Calculated minimum direct gaps of crystals that contain hafnium

Here we look at 16 crystals that contain hafnium. Their minimum direct gaps, as listed below, are results of calculations with LDA, performed in GPAW. It should be mentioned that the crystal structures were taken from an earlier relaxation with r2SCAN. The mean atomic mass is included for comparison. It is fixed by the formula and is not a computed result.

| crystal | minimum direct gap (eV) | mean atomic mass (u) |
|---|---|---|
| BaHf2PbO6 (P4/mmm) | 3.51 | 80 |
| HfSnO4 (Pmma) | 3.01 | 60 |
| HfZnCu2Se4 (I-42m) | 0.88 | 86 |
| HfSi3PbO9 (P-6c2) | 3.69 | 44 |
| NaSrHfNbO6 (F-43m) | 2.44 | 48 |
| HfAl2PbO6 (P4/mmm) | 2.95 | 54 |
| ZrHf2O6 (Immm) | 3.43 | 60 |
| NaLaHf2O6 (P4/mmm) | 3.64 | 61 |
| HfO2 (C2/m) | 5.08 | 70 |
| HfZn2SnO6 (R3) | 2.67 | 52 |
| Hf3SnO8 (P-43m) | 3.98 | 65 |
| SrHfO2 (R3m) | 0.53 | 75 |
| HfZnN2 (I4_1/amd) | 1.67 | 68 |
| Hf3SnO8 (Cmmm) | 1.98 | 65 |
| ZrHf3O8 (P-4m2) | 4.30 | 63 |
| Sr2HfTiO6 (P4/mmm) | 2.09 | 50 |

Knowing the minimum direct gap of a crystal in this table does not allow a reliable guess at its mean atomic mass.